**Work function and surface energy for a set of films with (110) faces**

The table below lists the work function and surface energy of 7 films with (110) faces, calculated with PBE in GPAW 26.7.0.

| crystal | crystal structure | film | work function (eV) | surface energy (J/m²) |
|---|---|---|---|---|
| ZrTaC2(110) | P4/mmm | 4.6 Å | 3.08 | 1.7 |
| ZrTiC2(110) | P4/mmm | 4.5 Å | 3.34 | 1.5 |
| Li2AlPd(110) | F-43m | 4.3 Å | 3.48 | 0.8 |
| Ga2Au(110) | antifluorite | 8.8 Å | 4.36 | 0.7 |
| In(110) | I4/mmm | 17.1 Å | 3.79 | 0.4 |
| AgSe(110) | zinc blende | 8.4 Å | 5.67 | 0.2 |
| CsRb(110) | CsCl type | 20.3 Å | 2.16 | 0.1 |

Of all entries, CsRb(110) has the smallest work function at 2.16 eV, and AgSe(110) the largest at 5.67 eV. In this table, the work function and the surface energy show no clear relation to each other.